**Crystals of the Cu3Au type that contain silver compared by Fermi velocity and lattice parameter a**

Here we look at 10 crystals of the Cu3Au type that contain silver. For each one, the Fermi velocity and lattice parameter a were computed with r2SCAN, using the unnamed plane-wave code, and the results are collected in the table.

```
crystal  mean Fermi velocity (×10⁵ m/s)   a (Å)
Zr3Ag                             2.710  4.3986
Ag3Sn                            12.172  4.2256
Nb3Ag                             3.806  4.1409
Ta3Ag                             3.740  4.1370
MgAg3                            13.475  4.1185
Ti3Ag                             1.422  4.0788
GaAg3                            12.001  4.0752
AgW3                              6.756  3.9904
AgMo3                             6.883  3.9746
AgPt3                             4.386  3.9686
```

Start by finding the ends of the range. MgAg3 has the highest Fermi velocity in the table, 13.475 ×10⁵ m/s, and Ti3Ag has the lowest Fermi velocity, 1.422 ×10⁵ m/s. It is worth checking whether lattice parameter a and Fermi velocity are related. In this table they show no clear connection.